**Calculated lattice parameter b and volume per atom for crystals of space group Pm that contain arsenic**

The table lists lattice parameter b and volume per atom for 13 crystals of space group Pm that contain arsenic. All values were calculated with PBEsol in SIESTA.

```
crystal,b (Å),volume per atom (Å³)
AlGa2AsN4,3.15,12.0
Ga2In2AsN3,3.43,18.1
AlGaAsN,3.54,16.6
GaIn3AsN3,3.56,17.3
Zr4GeAs7,3.69,18.9
GaIn3As2N2,3.83,20.2
AlGa3As3N,3.83,19.6
Ga2B2Sb3As,3.95,22.3
Ga2In6As7N,4.14,25.2
GaIn3As4,4.23,27.1
In6SbAsP4,4.28,27.8
Al2Ga2Sb3As,4.28,27.7
V3In3As8,4.66,23.9
```

Lattice parameter b and volume per atom go together, as a rule. A larger lattice parameter b mostly comes with a larger volume per atom. V3In3As8 and GaIn3As4 go against this. V3In3As8 has the larger lattice parameter b (4.66 Å against 4.23 Å) but the smaller volume per atom (23.9 Å³ against 27.1 Å³).